Calculated elastic constant C13, elastic constant C11 and minimum optical phonon frequency of crystals that contain palladium

Calculated values of the elastic constant C13, elastic constant C11 and minimum optical phonon frequency are presented for 14 crystals that contain palladium. The calculations were carried out with UPET at the PET-OMat-S level.

| crystal | C13 (GPa) | C11 (GPa) | min. optical phonon at Γ (cm⁻¹) |
|---|---|---|---|
| Na2PdO6 (R-3) | 47 | 60.0 | 90.12 |
| In3Au2Pd (R3m) | 63 | 69.5 | 22.83 |
| Mn2ZnPd (P4/mmm) | 101 | 104.1 | 133.28 |
| Au3PdSn (P3m1) | 82 | 112.0 | 53.20 |
| PdPtTe4 (P-3m1) | 35 | 123.8 | 32.95 |
| Mn3Pd3AsP2 (P-6) | 59 | 144.8 | 53.77 |
| CuAgPdSn (R3m) | 70 | 146.1 | 37.07 |
| PdPtSiGe (P4mm) | 114 | 155.6 | 92.59 |
| PdRuSi4 (R-3m) | 132 | 168.1 | 59.31 |
| PdRuSi4 (P4/mmm) | 140 | 178.1 | 102.73 |
| PdIrSi2 (P4/mmm) | 158 | 217.4 | 43.63 |
| FeCo2Pd (P-6m2) | 105 | 229.9 | 74.73 |
| Fe2Co2Pd3 (I4mm) | 145 | 240.0 | 72.77 |
| FePd (R-3m) | 98 | 241.2 | 109.26 |

- FePd shows the highest elastic constant C11 of the set (241.2 GPa). At the other end lies Na2PdO6, with 60.0 GPa.
- On the whole, the data show a positive tendency, with a higher elastic constant C11 mostly found alongside a higher elastic constant C13.
- Comparing PdRuSi4 (R-3m) with FePd illustrates a departure from the trend. With an elastic constant C13 of 132 GPa against 98 GPa, PdRuSi4 (R-3m) might be expected to follow the pattern, yet its elastic constant C11 of 168.1 GPa is lower than the 241.2 GPa found for FePd.
- Among the 3 crystals that contain iron, the mean elastic constant C11 is 237.0 GPa. The remaining crystals have a mean of 134.5 GPa.